## Calculated formation energy, effective hole mass and bulk modulus for a set of crystals of three elements

GPAW 26.7.0 calculations with WC give the formation energy, effective hole mass and bulk modulus of the 14 crystals of three elements listed here.

```
crystal     structure  formation energy (eV/atom)  hole mass (mₑ)  bulk modulus (GPa)
Al3AsP2         I-4m2                     -0.5506           0.305               82.22
HfInAu   half-Heusler                     -0.4646           0.544              127.56
ScPdP    half-Heusler                     -1.0839           0.242              130.14
Al4As3P          Amm2                     -0.4872           0.254               76.13
Al3As2P          P3m1                     -0.4977           0.267               77.23
Al2SbAs         P-4m2                     -0.2662           0.187               62.36
HfNiGe   half-Heusler                     -0.7964           0.532              158.38
TiInAu   half-Heusler                     -0.3402           0.978              120.32
ScPdAs   half-Heusler                     -1.0683           0.209              119.80
ZrCoAs   half-Heusler                     -0.9429           1.193              166.82
Cu2CN2         I4/mmm                      0.3965           0.835              116.44
Al3AsP2          P3m1                     -0.5495           0.306               82.16
ZrCoP    half-Heusler                     -1.0700           1.212              182.41
Ga5As4P           I-4                     -0.3231           0.088               74.05
```

Extremes of bulk modulus: ZrCoP at 182.41 GPa and Al2SbAs at 62.36 GPa. Crystals with a larger effective hole mass mostly have a higher bulk modulus as well. Cu2CN2 and ScPdP run against this trend. The effective hole mass of Cu2CN2 is larger (0.835 mₑ against 0.242 mₑ), but its bulk modulus is lower (116.44 GPa against 130.14 GPa). A mean bulk modulus of 76.02 GPa holds for the 5 crystals that contain aluminium, compared with 132.88 GPa for the others.